# Table of maximum atomic spin moment, mean nearest-neighbour distance and degree of spin polarisation near the Fermi level for elemental crystals

6 elemental crystals. Columns: maximum atomic spin moment, mean nearest-neighbour distance and degree of spin polarisation near the Fermi level. Values calculated with LDA, run in VASP 6.6.1.

```
crystal        max. spin moment of an atom (μB)  mean nearest-neighbour distance (Å)  degree of spin polarisation (%)
Co (Cmcm)                                  1.31                               2.3415                                5
Gd (hcp)                                   6.89                               3.4388                               26
Co (P6_3/mmc)                              1.53                               2.4130                               51
Ni (Fd-3m)                                 0.44                               2.3648                               55
Co (I4/mmm)                                1.62                               2.3695                               77
Sm (hcp)                                   5.62                               3.4772                               88
```

Range of maximum atomic spin moment: from 0.44 μB for Ni to 6.89 μB for Gd. In most rows a larger maximum atomic spin moment goes with a larger mean nearest-neighbour distance. Counterexample: maximum atomic spin moment of Co (Cmcm) is larger than that of Ni (1.31 μB, 0.44 μB), yet the mean nearest-neighbour distance of Co (Cmcm) is smaller (2.3415 Å, 2.3648 Å). Averaged over the 3 crystals that contain cobalt, the maximum atomic spin moment is 1.49 μB. Over the rest it is 4.32 μB.